**Change in volume per atom and distance to the site's neighbours for a set of point defects in crystals that contain tungsten**

The table below gives change in volume per atom and distance to the site's neighbours for 14 point defects in crystals that contain tungsten, calculated with PBEsol using VASP.

| crystal | crystal structure | defect | change in volume (%) | mean distance to neighbours (Å) |
|---|---|---|---|---|
| WSnO4 | P2_13 | Ga-doped, cell of 24 atoms | -1.43 | 1.9360 |
| VWC2 | Pmm2 | 25% Cr | -1.22 | 2.0995 |
| CaWO4 | I4_1/a | Se-doped, cell of 24 atoms | 7.93 | 2.3326 |
| ReW2O9 | Cmmm | N-doped, cell of 24 atoms | 1.12 | 1.9243 |
| TaW2Mo2C5 | P3m1 | V-doped, cell of 40 atoms | -0.56 | 2.1679 |
| W | bcc | 12.5% Nb | 1.13 | 2.7428 |
| Ti2WSi6 | C222 | Mg-doped, cell of 36 atoms | 0.87 | 2.7017 |
| Re2WO9 | P4/mmm | 11.1% N | 2.22 | 1.9079 |
| NbWSiC | Pmm2 | 12.5% N | -0.35 | 2.1881 |
| Ta3Al2W3 | R32 | 25% Si | -1.02 | 2.7967 |
| Ta3WC2 | P3m1 | Ti-doped, cell of 24 atoms | -0.55 | 2.1287 |
| TiWPC | R3m | As-doped, cell of 28 atoms | 0.84 | 2.6151 |
| In6WO12 | R-3 | 4.17% N | 0.54 | 2.2150 |
| WSi4C5 | R3m | 20% P | 6.97 | 2.3514 |

- The distance to the site's neighbours ranges from 1.9079 Å for Re2WO9 with 11.1% N to 2.7967 Å for Ta3Al2W3 with 25% Si.
- The change in volume per atom and the distance to the site's neighbours do not follow each other in any clear way here.
- On average, the distance to the site's neighbours is 2.0632 Å for the 5 crystals that contain oxygen, and 2.4213 Å for the rest.
- A nearly equal change in volume per atom does not mean a similar distance to the site's neighbours. N-doped ReW2O9 has 1.12 % and 1.9243 Å, W with 12.5% Nb has 1.13 % and 2.7428 Å.